### Calculation record: density of states near the Fermi level and work function of films that contain lanthanum

This table contains 8 films that contain lanthanum. For each, the density of states near the Fermi level and work function were calculated with PBE in CP2K.

| crystal | crystal structure | film | DOS within 0.2 eV of the Fermi level (states/eV per atom) | work function (eV) |
|---|---|---|---|---|
| LaSb(001) | rock salt | 12.9 Å | 0.120 | 3.917 |
| NaLaGa8(010) | C2/m | 6.6 Å | 0.459 | 3.908 |
| LaPt2Si2(100) | P4/nmm | 4.3 Å | 0.677 | 4.005 |
| La2ScWTe2(100) | – | 9 Å, W at the surface | 0.691 | 2.778 |
| LaRu2Si2(101) | I4/mmm | 3.9 Å | 0.703 | 4.656 |
| LaAlNiSb(100) | Pmn2_1 | 4.2 Å | 0.817 | 4.485 |
| La2InCu2(101) | P4/mbm | 5.3 Å | 0.877 | 2.675 |
| La2ScTaTe2(100) | – | 9 Å, Ta at the surface | 1.011 | 3.047 |

The work function and the density of states near the Fermi level appear unrelated in these data. In the table, the work function of LaRu2Si2(101) (4.656 eV) is the largest, and that of La2InCu2(101) (2.675 eV) the smallest.